Films with (100) faces compared by minimum direct gap, electron affinity and ionisation energy

The table below lists the minimum direct gap, electron affinity and ionisation energy of 10 films with (100) faces, all calculated with LDA in GPAW. These values rest on structures that had already been relaxed with a different method, r2SCAN.

| crystal | crystal structure | film | minimum direct gap (eV) | electron affinity (eV) | ionisation energy (eV) |
|---|---|---|---|---|---|
| AlGa2As3(100) | Imm2 | 8.0 Å | 1.2 | 4.29 | 5.3 |
| AlGa2P3(100) | C2 | 5.8 Å | 0.5 | 5.20 | 5.7 |
| InI(100) | Cmcm | 4.7 Å | 2.1 | 3.43 | 5.5 |
| ZnSn2O3(100) | C2/m | 13.3 Å | 1.8 | 3.25 | 4.9 |
| Zn2AgBO4(100) | I-42m | 4.7 Å | 1.1 | 5.52 | 6.6 |
| SiO2(100) | P4_12_12 | 7.6 Å | 5.8 | 2.12 | 7.9 |
| SiGe2(100) | C2/m | 11.9 Å, H-capped | 1.0 | 3.36 | 4.4 |
| AlIn2As3(100) | I-4m2 | 10.5 Å | 0.8 | 4.40 | 5.1 |
| LiC(100) | Immm | 9.1 Å | 3.3 | 3.02 | 6.2 |
| BSbO4(100) | I-4 | 9.6 Å | 2.5 | 4.33 | 6.8 |

- Looking at minimum direct gap alone, SiO2(100) leads with 5.8 eV, and AlGa2P3(100) trails with 0.5 eV.
- As a rule, the minimum direct gap falls as the electron affinity rises in this table.
- BSbO4(100) and SiGe2(100) go against this tendency. BSbO4(100) has the larger electron affinity (4.33 eV against 3.36 eV), yet its minimum direct gap is larger than that of SiGe2(100): 2.5 eV compared with 1.0 eV.
- Among the 3 crystals that contain aluminium, the mean minimum direct gap is 0.8 eV. For all the others it is 2.5 eV.